Volume per atom and density, crystals of space group C2/m that contain oxygen

Volume per atom and density of 11 crystals of space group C2/m that contain oxygen, from rigid-ion Morse calculations in LAMMPS. The mean atomic mass is not a calculated result. It follows from the formula.

| crystal | mean atomic mass (u) | volume per atom (Å³) | density (g/cm³) |
|---|---|---|---|
| Sc2Ti2O7 | 27.06 | 13.2 | 3.40 |
| Al2O3 | 20.39 | 8.9 | 3.79 |
| CaZnO2 | 34.36 | 11.6 | 4.94 |
| Ca3MnO4 | 29.90 | 13.0 | 3.82 |
| Si3SnO8 | 27.58 | 9.2 | 4.99 |
| Mg4Zn3O7 | 28.95 | 9.3 | 5.16 |
| Sr3Ca2O5 | 42.30 | 15.6 | 4.51 |
| Li2ZnGeO4 | 26.99 | 8.8 | 5.11 |
| Sr4GeSnO8 | 47.84 | 14.0 | 5.67 |
| Mg5ZnO6 | 23.57 | 9.4 | 4.14 |
| SiGeO4 | 27.45 | 8.9 | 5.13 |

Sr3Ca2O5 has the largest volume per atom (15.6 Å³), and Li2ZnGeO4 has the smallest volume per atom (8.8 Å³). On the whole, the higher the mean atomic mass, the larger the volume per atom. Mg4Zn3O7 and Sc2Ti2O7 go against this. Mg4Zn3O7 has the higher mean atomic mass (28.95 u against 27.06 u) but a smaller volume per atom (9.3 Å³ against 13.2 Å³). The 3 crystals that contain calcium have a mean volume per atom of 13.4 Å³, the others 10.2 Å³.